### The density and mean nearest-neighbour distance of crystals that contain germanium from calculation

The table below collects the density and mean nearest-neighbour distance of 12 crystals that contain germanium, all of which were calculated at the PBEsol level with VASP.

| crystal | structure | density (g/cm³) | mean nearest-neighbour distance (Å) |
|---|---|---|---|
| ZrTiGe2O8 | Immm | 5.4 | 1.930 |
| MgZnGe2O4 | Cm | 4.8 | 1.947 |
| Si5Ge3SnC3 | Cm | 4.5 | 2.044 |
| Cu2HgGeS4 | I-42m | 5.6 | 2.300 |
| Co4SiGe | P2_1/m | 8.7 | 2.310 |
| Al2Ni7Ge2 | P-6m2 | 7.7 | 2.349 |
| Ti2Ni2SiGe | Pmn2_1 | 6.6 | 2.395 |
| Nb4Co4Si3Ge | P-43m | 7.3 | 2.413 |
| GeS | Pnma | 4.4 | 2.439 |
| Pd6Si5Ge | P4mm | 8.3 | 2.469 |
| Ti4Si7Ge | C2 | 4.6 | 2.525 |
| Cu2GeTe3 | Cc | 6.1 | 2.543 |

Within this table, the mean nearest-neighbour distance and the density show no clear relation to each other. The largest mean nearest-neighbour distance in the set belongs to Cu2GeTe3 (2.543 Å), and the smallest to ZrTiGe2O8 (1.930 Å).